# The minimum direct gap, effective hole mass and effective electron mass of crystals that contain silicon from calculation

For 13 crystals that contain silicon, the table gives the minimum direct gap, effective hole mass and effective electron mass as calculated with PBE in CP2K. Prior to these calculations, the structures were relaxed with PBEsol. The column of mean atomic mass comes from the formula, not from the calculations.

| crystal | structure | minimum direct gap (eV) | mean atomic mass (u) | hole mass (mₑ) | electron mass (mₑ) |
|---|---|---|---|---|---|
| ZnSiN2 | Pna2_1 | 3.8 | 30 | 1.18 | 0.4 |
| Si3GeO8 | Cmmm | 3.7 | 24 | 1.30 | 0.4 |
| SnSiO4 | P6_3 | 3.3 | 35 | 2.73 | 0.6 |
| Si4GeC5 | P3m1 | 3.1 | 25 | 0.57 | 0.3 |
| SnSiO3 | R-3 | 3.1 | 39 | 0.45 | 0.8 |
| HfSi2SnO8 | I-4m2 | 2.8 | 40 | 2.24 | 0.4 |
| SiSnC2 | P3m1 | 2.4 | 43 | 0.52 | 0.4 |
| SiGe2SnO8 | Cmmm | 1.8 | 35 | 1.46 | 0.2 |
| Hf2SiGeO8 | Pmmm | 1.6 | 49 | 2.28 | 0.3 |
| HfSiC2 | P6_3mc | 1.1 | 58 | 1.21 | 0.5 |
| VCoSi | half-Heusler | 1.0 | 46 | 0.66 | 0.3 |
| Si13Ge | Cm | 1.0 | 31 | 0.22 | 0.3 |
| SiSe2 | P6_222 | 0.9 | 62 | 0.82 | 0.2 |

In the table, the largest minimum direct gap belongs to ZnSiN2 (3.8 eV) and the smallest minimum direct gap to SiSe2 (0.9 eV). A larger minimum direct gap mostly goes with a lower mean atomic mass. One exception is SiSnC2, whose minimum direct gap (2.4 eV) is larger than that of Si13Ge (1.0 eV) while its mean atomic mass (43 u) is higher than that of Si13Ge (31 u).

Calculations of this kind do not establish that each of these crystals can be prepared, and some are purely hypothetical.